Below are the ionisation energy and band gap of 9 films with (100) faces. They were calculated, not measured. The method was vdW-DF-cx, and the program was VASP. Each crystal structure was first relaxed with PBEsol. The present values were calculated afterwards.

| crystal | crystal structure | film | ionisation energy (eV) | band gap (eV) |
|---|---|---|---|---|
| SiO2(100) | rutile | 6.3 Å | 8.852 | 4.7 |
| SnSiO4(100) | P-42_1m | 8.9 Å | 7.794 | 2.0 |
| HfTiO4(100) | Pmn2_1 | 3.9 Å | 7.650 | 4.3 |
| KLaTi2O6(100) | I-42m | 10.9 Å | 6.264 | 2.4 |
| CsCNO(100) | Pnma | 11.7 Å | 5.873 | 4.0 |
| ZrO2(100) | P4_2/nmc | 5.4 Å | 4.832 | 2.5 |
| SiSn(100) | Imm2 | 8.4 Å, H-capped | 4.633 | 1.1 |
| SnPb2TeSe2(100) | Imm2 | 8.7 Å | 4.540 | 0.5 |
| YSc2In3N6(100) | – | 10 Å, Y at the surface | 3.583 | 0.3 |

Where the band gap is larger, the ionisation energy is mostly higher too. An exception appears with CsCNO(100) and SnSiO4(100). With 4.0 eV, CsCNO(100) has the larger band gap, while SnSiO4(100) has 2.0 eV. The ionisation energy of CsCNO(100), 5.873 eV, is lower than the 7.794 eV of SnSiO4(100).